Listed below are 20 crystals of space group P-6m2 with their density of states near the Fermi level and mean nearest-neighbour distance, as computed with rev-vdW-DF2 in VASP 6.6.1.

| crystal | DOS within 0.2 eV of the Fermi level (states/eV per atom) | mean nearest-neighbour distance (Å) |
|---|---|---|
| In2SbF | 0.41 | 2.8336 |
| CdPbTeSe | 0.06 | 2.8167 |
| TiReTe4 | 0.70 | 2.7441 |
| ZrWSb2Cl2 | 0.48 | 2.7063 |
| TaWTe2Se2 | 0.56 | 2.6731 |
| CrWSb2Cl2 | 0.88 | 2.6569 |
| FeSbSe4 | 0.61 | 2.6401 |
| MoAsBr | 0.95 | 2.6230 |
| RuWP2I2 | 0.79 | 2.5996 |
| TiNbSe4 | 0.72 | 2.5901 |
| MnWP2Br2 | 0.42 | 2.5361 |
| TaNbS4 | 0.85 | 2.4767 |
| TaMoS4 | 0.39 | 2.4430 |
| Ti2WS6 | 0.29 | 2.4247 |
| NbPF | 0.43 | 2.4211 |
| Fe7Ru | 1.19 | 2.4150 |
| NbIN | 0.69 | 2.2953 |
| Al2B2SbN3 | 0.50 | 2.1770 |
| VNiBr2N2 | 0.85 | 2.0838 |
| Ga2BSbN4 | 0.24 | 1.8892 |

The mean nearest-neighbour distance is largest for In2SbF, at 2.8336 Å, and smallest for Ga2BSbN4, at 1.8892 Å. No clear relation between the mean nearest-neighbour distance and the density of states near the Fermi level is apparent in the table. TaNbS4 and TaMoS4 differ little in mean nearest-neighbour distance, 2.4767 Å compared with 2.4430 Å, but considerably in density of states near the Fermi level, 0.85 states/eV per atom compared with 0.39 states/eV per atom.